## Crystals of space group Fmm2 that contain sulfur: density, lattice parameter b and lattice parameter a

In this exercise we work with 14 crystals of space group Fmm2 that contain sulfur, whose density, lattice parameter b and lattice parameter a were computed at the r2SCAN level in the unnamed plane-wave code. The mean atomic mass is not a calculated result: it follows directly from the formula.

```
crystal       density (g/cm³)   b (Å)  mean atomic mass (u)  a (Å)
Tl4Se3S                   7.8  11.411                 135.8   7.04
Tl4SeS3                   7.5  11.283                 124.1   6.95
Pb2Se3S                   7.2   9.050                 113.9   7.74
Pb2SeS3                   6.6   8.824                  98.3   7.62
Ag2HgGeSe2S2              5.9   8.295                  88.9   8.06
CdCu2SnTe2S2              5.5   8.355                  84.7   8.38
GaCd2AgSe2S2              5.2   8.437                  78.1   8.40
ZnCu2PbSe2S2              5.8   7.991                  77.7   7.97
ZnCu2SnSe2S2              5.2   7.878                  66.7   7.79
CdCu2SiSe2S2              4.9   7.926                  61.2   7.89
Zn2AlAgSe2S2              4.6   8.054                  61.0   7.99
TiZnCu2Se2S2              4.7   7.768                  57.8   7.74
K3PSe2S2                  2.6  11.796                  46.3  10.05
Li3PSe2S2                 2.7   9.264                  34.2   8.80
```

Next, set density against mean atomic mass. On the whole, the crystals with a higher density are those with a higher mean atomic mass. Against the tendency, ZnCu2PbSe2S2 combines a higher density than CdCu2SnTe2S2 (5.8 g/cm³ against 5.5 g/cm³) with a mean atomic mass that is lower (77.7 u against 84.7 u). The larger volume per atom of CdCu2SnTe2S2 explains the result: 25.46 Å³, compared with 22.24 Å³ for ZnCu2PbSe2S2. Density being mean atomic mass over volume per atom, CdCu2SnTe2S2 ends up less dense although its atoms are heavier. The density ranges from 2.6 g/cm³ for K3PSe2S2 up to 7.8 g/cm³ for Tl4Se3S. Splitting the table helps. For the 3 crystals that contain lead, the mean density is 6.5 g/cm³, and for the remaining ones it is 5.1 g/cm³.